### Crystals of four elements compared by effective electron mass, density and band gap

For this comparison I took 13 crystals of four elements and calculated their effective electron mass, density and band gap with PBE, using VASP 6.6.1.

```
crystal	electron mass (mₑ)	density (g/cm³)	band gap (eV)
LuScAl2O6 (R3)	3.303	5.8	4.70
CaSc2SnO6 (R-3)	0.655	4.2	3.78
CdPbSeS (Cm)	0.535	5.9	1.27
LaYAl2O6 (Pm)	0.496	5.0	2.24
LaAl2BiO6 (P4_2/mcm)	0.473	7.5	2.79
KNaZn2F6 (Fm-3m)	0.449	3.7	3.43
Mg2ZrTiO6 (I4/m)	0.354	4.0	2.52
Sr2HfPbO6 (P4/m)	0.340	7.5	1.29
B8Bi3SbAs4 (I-4m2)	0.285	7.0	0.49
YAlIn2N4 (P3m1)	0.134	5.5	0.74
AlGa2SbP2 (Imm2)	0.098	4.1	0.68
Zn2InAgSe4 (I-42m)	0.048	5.3	0.38
Al3GaIn2Sb6 (C2)	0.025	4.8	0.32
```

The effective electron masses range from 0.025 mₑ for Al3GaIn2Sb6 up to 3.303 mₑ for LuScAl2O6. The band gap and the effective electron mass largely move in step: the larger the one, the larger the other, as a rule. The tendency does not hold for KNaZn2F6 compared with CdPbSeS. Although the band gap of KNaZn2F6 is larger (3.43 eV against 1.27 eV), its effective electron mass, 0.449 mₑ, is smaller than the 0.535 mₑ of CdPbSeS.